Crystals of space group C2/m: densities

Logged here are 13 crystals of space group C2/m with their densities, computed at the LDA level using VASP 6.6.1. No calculation was needed for the mean atomic mass, which is fixed by the formula.

| crystal | density (g/cm³) | mean atomic mass (u) |
|---|---|---|
| Mg2C3 | 2.71 | 17 |
| MgF2 | 2.02 | 21 |
| TaSb2 | 10.80 | 141 |
| Si3Sn | 3.71 | 51 |
| In2Se3 | 6.35 | 93 |
| InSe | 6.51 | 97 |
| Si | 2.28 | 28 |
| Te | 6.91 | 128 |
| Ga2O3 | 6.05 | 37 |
| Li3Ti2O4 | 3.58 | 20 |
| Bi | 10.95 | 209 |
| LiHF2 | 2.47 | 11 |
| CrBr2 | 5.04 | 71 |

The highest density in the table belongs to Bi (10.95 g/cm³), and the lowest to MgF2 (2.02 g/cm³). Taken across the table, the crystals with the higher mean atomic mass mostly show the higher density too. MgF2 goes against this: its mean atomic mass is higher than that of Mg2C3 (21 u against 17 u), yet its density is lower (2.02 g/cm³ against 2.71 g/cm³). The atoms of MgF2 are heavier than those of Mg2C3 but occupy 17.07 Å³ each against 10.39 Å³. The extra room is what makes MgF2 the less dense crystal.